Results for point defects in crystals that contain germanium: maximum atomic spin moment and gap between filled and empty levels

This page collects calculated maximum atomic spin moment and gap between filled and empty levels for 11 point defects in crystals that contain germanium. The calculations used HSE06 as implemented in VASP 6.6.1. The crystal structures were relaxed beforehand with PBE.

```
crystal   crystal structure                                                               defect  max. spin moment of an atom (μB)  gap between filled and empty levels (eV)
CrGeTe3                   –                                                       16.7% V, sheet                               3.4                                     1.070
Si2GeN4                  Cc                                            V-doped, cell of 28 atoms                               1.0                                     2.547
Si2GeO6                  C2                                                              16.7% N                               0.6                                     2.891
GeSnO4                 Cmmm                                         Sn vacancy, cell of 23 atoms                               0.5                                     0.000
GeS2                      –                                  Ge vacancy, sheet, cell of 35 atoms                               0.4                                     1.719
SiGeO4                 Cmmm                                            B-doped, cell of 24 atoms                               0.3                                     0.168
HfGeO4               I4_1/a                                           Sb-doped, cell of 24 atoms                               0.3                                     1.063
SiGe5N8                 I-4                                                               10% Bi                               0.2                                     0.426
GeSe                      –                                    Sb-doped, sheet, cell of 36 atoms                               0.1                                     0.000
GeSnSe4                 I-4  Ga-doped, +1.5% biaxial strain in the (001) plane, cell of 30 atoms                               0.1                                     0.176
Si3Ge4Sn                R3m                           Ge vacancy (site 6 of 8), cell of 47 atoms                               0.0                                     0.000
```

The maximum atomic spin moment is largest for CrGeTe3 with 16.7% V and smallest for the Ge vacancy in Si3Ge4Sn, with values of 3.4 μB and 0.0 μB. The gap between filled and empty levels mostly follows the maximum atomic spin moment. A crystal whose maximum atomic spin moment is larger usually also has a larger gap between filled and empty levels. The Sn vacancy in GeSnO4 goes against this tendency. Its maximum atomic spin moment is larger than that of SiGe5N8 with 10% Bi (0.5 μB against 0.2 μB), yet its gap between filled and empty levels is smaller (0.000 eV against 0.426 eV). The same happens for CrGeTe3 with 16.7% V compared with Si2GeO6 with 16.7% N. With 3.4 μB against 0.6 μB, CrGeTe3 with 16.7% V has the larger maximum atomic spin moment of the two, while its gap between filled and empty levels (1.070 eV) is smaller than that of Si2GeO6 with 16.7% N (2.891 eV).